Gathered in the table are 10 crystals of four elements, together with their density, effective hole mass and volume per atom as calculated with VASP 6.6.1 using PBE. Mean atomic masses are included for reference and follow from the formulas rather than from any calculation. The volumes reported here come from PBE, which usually gives values slightly larger than measured and therefore densities that are slightly too low.

<table>
<tr><th>crystal</th><th>structure</th><th>mean atomic mass (u)</th><th>density (g/cm³)</th><th>hole mass (mₑ)</th><th>volume per atom (Å³)</th></tr>
<tr><td>KTiTlF6</td><td>P3m1</td><td>45</td><td>4.513</td><td>2.05</td><td>16.571</td></tr>
<tr><td>Cs2Ca2Br3Cl3</td><td>P-3m1</td><td>69</td><td>3.052</td><td>1.39</td><td>37.651</td></tr>
<tr><td>Mg2GeSnO4</td><td>Pm</td><td>38</td><td>4.051</td><td>1.15</td><td>15.576</td></tr>
<tr><td>HfGeSn2P4</td><td>Cm</td><td>77</td><td>4.720</td><td>0.82</td><td>26.931</td></tr>
<tr><td>Zr2HfNi3Sn3</td><td>Imm2</td><td>99</td><td>8.550</td><td>0.60</td><td>19.274</td></tr>
<tr><td>AlB5P5N</td><td>P31m</td><td>21</td><td>2.920</td><td>0.38</td><td>11.843</td></tr>
<tr><td>Al5GaAs3P3</td><td>Pmm2</td><td>44</td><td>3.260</td><td>0.26</td><td>22.170</td></tr>
<tr><td>Mg5HgTe4Se2</td><td>P3m1</td><td>83</td><td>4.257</td><td>0.25</td><td>32.198</td></tr>
<tr><td>Zn3CdTe3S</td><td>Pm</td><td>90</td><td>5.262</td><td>0.22</td><td>28.538</td></tr>
<tr><td>AlGaAg2Te4</td><td>I-4</td><td>103</td><td>5.417</td><td>0.16</td><td>31.532</td></tr>
</table>

The highest density in the set belongs to Zr2HfNi3Sn3 (8.550 g/cm³), and the lowest to AlB5P5N (2.920 g/cm³). On the whole, the mean atomic mass and the density rise together: where the mean atomic mass is higher, the density is usually higher too. A counterexample is provided by Cs2Ca2Br3Cl3, whose mean atomic mass is higher than that of Mg2GeSnO4 (69 u against 38 u) while its density is lower (3.052 g/cm³ against 4.051 g/cm³). Since density is the mean atomic mass divided by the volume per atom, the lower density of Cs2Ca2Br3Cl3 relative to Mg2GeSnO4 despite its heavier atoms is accounted for by their larger volume per atom, 37.651 Å³ against 15.576 Å³.